The table lists the elastic constant C11, Debye temperature and volume per atom of 8 crystals that contain aluminium, calculated with PBEsol in VASP 6.6.1.

| crystal | structure | C11 (GPa) | elastic Debye temperature (K) | volume per atom (Å³) |
|---|---|---|---|---|
| Al2GaInSb4 | P3m1 | 86.0 | 241 | 30.44 |
| Al4InSb4P | I-4 | 89.9 | 283 | 28.09 |
| Al2InAs2P | I-4m2 | 128.3 | 342 | 23.64 |
| Mg3Al | Cu3Au type | 73.5 | 423 | 20.63 |
| Al3BAs2P2 | P3m1 | 150.9 | 471 | 19.37 |
| ZrTaAlC | P-6m2 | 312.8 | 479 | 15.38 |
| BaAl2C2 | P-3m1 | 220.1 | 558 | 15.00 |
| NbAlC2 | R-3m | 519.5 | 748 | 10.33 |

- Of all crystals listed, NbAlC2 has the highest Debye temperature (748 K), while Al2GaInSb4 has the lowest Debye temperature (241 K).
- Without exception, the order by Debye temperature reverses the order by volume per atom.
- Separating the 3 crystals that contain indium from the rest gives mean Debye temperature values of 289 K and 536 K, respectively.